The table lists minimum direct gap and mean nearest-neighbour distance for 8 crystals of three elements, calculated with rev-vdW-DF2 in CP2K. The mean atomic mass is not a calculated result. It follows from the formula.

| crystal | structure | mean atomic mass (u) | minimum direct gap (eV) | mean nearest-neighbour distance (Å) |
|---|---|---|---|---|
| LiScO2 | I4_1/amd | 20.97 | 3.893 | 2.11 |
| LiGaO2 | I4_1/amd | 27.17 | 3.338 | 1.99 |
| ScGaO3 | R3m | 32.54 | 1.914 | 2.04 |
| Na2PtF6 | P-3m1 | 39.45 | 2.361 | 2.10 |
| HfSiO4 | Cmmm | 45.10 | 2.017 | 1.85 |
| WMo3S8 | P-6m2 | 60.68 | 1.546 | 2.42 |
| CdSnS2 | P-4m2 | 73.81 | 0.902 | 2.65 |
| ZnHgS2 | R3m | 82.52 | 0.229 | 2.41 |

The minimum direct gap of LiScO2, 3.893 eV, is the largest in the table. That of ZnHgS2, 0.229 eV, is the smallest. Crystals with a higher mean atomic mass mostly have a smaller minimum direct gap. One exception: Na2PtF6, with mean atomic mass 39.45 u, has a minimum direct gap of 2.361 eV, while ScGaO3, with mean atomic mass 32.54 u, has 1.914 eV. So Na2PtF6 has the higher mean atomic mass but its minimum direct gap is larger. The mean minimum direct gap is 0.892 eV among the 3 crystals that contain sulfur and 2.705 eV among the others.